Below are 16 crystals that contain cadmium with their effective electron mass, band gap and effective hole mass. All values were calculated with TASK using GPAW 26.7.0. Relaxation of the structures was done first, with r2SCAN.

| crystal | structure | electron mass (mₑ) | band gap (eV) | hole mass (mₑ) |
|---|---|---|---|---|
| In2CdSnAs4 | I-42m | 0.03 | 0.5 | 0.1 |
| ZnCdSn2As4 | I-4 | 0.04 | 0.6 | 0.1 |
| Ga2CdSnAs4 | I-42m | 0.05 | 0.7 | 0.1 |
| Ga2CdGeAs4 | I-42m | 0.06 | 0.9 | 0.2 |
| CdHg2Se2S | Imm2 | 0.07 | 0.7 | 0.2 |
| In2CdSnP4 | I-42m | 0.11 | 1.5 | 0.2 |
| Cd4Te2SeS | Pm | 0.16 | 1.4 | 0.3 |
| Zn2CdTeSe2 | P3m1 | 0.15 | 1.1 | 0.4 |
| CdP2 | P2_1/c | 0.30 | 1.2 | 0.4 |
| ZnCd4Se2S3 | Imm2 | 0.19 | 2.2 | 0.5 |
| ZnCdSeS | P3m1 | 0.20 | 2.3 | 0.5 |
| MgCdSeS | Pmm2 | 0.26 | 3.3 | 0.6 |
| Mg3Zn2Cd5Se4S6 | P1 | 0.25 | 2.9 | 0.7 |
| Mg2ZnCd2Se2S3 | Cm | 0.26 | 3.2 | 0.8 |
| MgCdO2 | Pmmn | 0.32 | 2.5 | 1.3 |
| MgHfCdGeO6 | R3 | 0.40 | 4.7 | 1.9 |

The mean effective hole mass is 1.1 mₑ among the 5 crystals that contain magnesium and 0.3 mₑ among the rest. On the whole, sorting by effective hole mass also sorts by effective electron mass, with some departures. Mg3Zn2Cd5Se4S6 goes against this: its effective hole mass is larger than that of CdP2 (0.7 mₑ against 0.4 mₑ), yet its effective electron mass is smaller (0.25 mₑ against 0.30 mₑ).